Calculated bulk modulus and Fermi velocity for 17 crystals of three elements. Method: r2SCAN. Code: unnamed code.

```
crystal     structure  bulk modulus (GPa)  mean Fermi velocity (×10⁵ m/s)
TiAl2Rh          P3m1                 127                           2.166
NbRuSi   half-Heusler                 195                           3.232
Pt2RhIr          P3m1                 291                           3.545
VWGe             I4mm                 221                           3.716
TiNbSi           P3m1                 127                           4.100
CuIrW2           Pmm2                 303                           4.240
Nb2RuMo        P4/mmm                 238                           4.287
AgRhRu2          P3m1                 225                           4.327
TiGa2Ag         I-4m2                 110                           4.497
PtRhIr2          P4mm                 321                           5.082
HfMoN            P3m1                 237                           5.834
TaWC             P3m1                 300                           6.962
CaCuSe2        P4/mmm                  56                           7.493
ZrWC2          P4/mmm                 300                           7.720
Li2CdPt         F-43m                  73                           8.136
TaNbC2         P4/mmm                 326                           9.059
In2AsP          P-4m2                  63                          10.002
```

Sorting by Fermi velocity says little about bulk modulus here. Largest value of Fermi velocity is for In2AsP (10.002 ×10⁵ m/s). Smallest is for TiAl2Rh (2.166 ×10⁵ m/s).